The values in the following table are the defect formation energy and maximum shift of a host atom of 8 point defects in crystals that contain nitrogen. I obtained them from PBEsol calculations carried out in Quantum ESPRESSO 7.5.

<table>
<tr><th>crystal</th><th>crystal structure</th><th>defect</th><th>defect formation energy (eV)</th><th>max. shift of a host atom (Å)</th></tr>
<tr><td>Ge2SiN4</td><td>Pm</td><td>Si-on-Ge antisite (site 2 of 4), cell of 28 atoms</td><td>−2.6</td><td>0.085</td></tr>
<tr><td>Ta2NbN3</td><td>P-6</td><td>N vacancy, cell of 35 atoms</td><td>3.6</td><td>0.095</td></tr>
<tr><td>ZnGeN2</td><td>P3m1</td><td>H interstitial, cell of 37 atoms</td><td>0.5</td><td>0.236</td></tr>
<tr><td>TiNbCN</td><td>P4/mmm</td><td>Ti-on-Nb antisite, cell of 32 atoms</td><td>−1.0</td><td>0.030</td></tr>
<tr><td>Si2Ge3SnN8</td><td>Pm</td><td>Sn-on-Si antisite (site 1 of 2), cell of 28 atoms</td><td>4.2</td><td>0.460</td></tr>
<tr><td>Si3N4</td><td>P6_3/m</td><td>N interstitial, cell of 29 atoms</td><td>7.2</td><td>0.529</td></tr>
<tr><td>ZrTi2N3</td><td>P-3m1</td><td>Ti vacancy, cell of 23 atoms</td><td>4.1</td><td>0.096</td></tr>
<tr><td>CuRh2N2Cl2</td><td>R3m</td><td>Cu-on-Rh antisite (site 2 of 2), cell of 28 atoms</td><td>0.7</td><td>0.128</td></tr>
</table>

No crystal here exceeds the maximum shift of a host atom of the N interstitial in Si3N4, which is 0.529 Å, and none falls below that of the Ti-on-Nb antisite in TiNbCN, which is 0.030 Å. I see a general tendency for the defect formation energy to be higher in crystals whose maximum shift of a host atom is larger. The tendency does not hold for the H interstitial in ZnGeN2 and the N vacancy in Ta2NbN3: with 0.236 Å the maximum shift of a host atom of the H interstitial in ZnGeN2 is larger than the 0.095 Å of the N vacancy in Ta2NbN3, while the defect formation energy of the H interstitial in ZnGeN2, 0.5 eV, is lower than that of the N vacancy in Ta2NbN3, 3.6 eV. The 3 crystals that contain silicon have a mean maximum shift of a host atom of 0.358 Å. The others average 0.117 Å. I treat the defects as neutral and take their energies for atoms exchanged with the pure elements.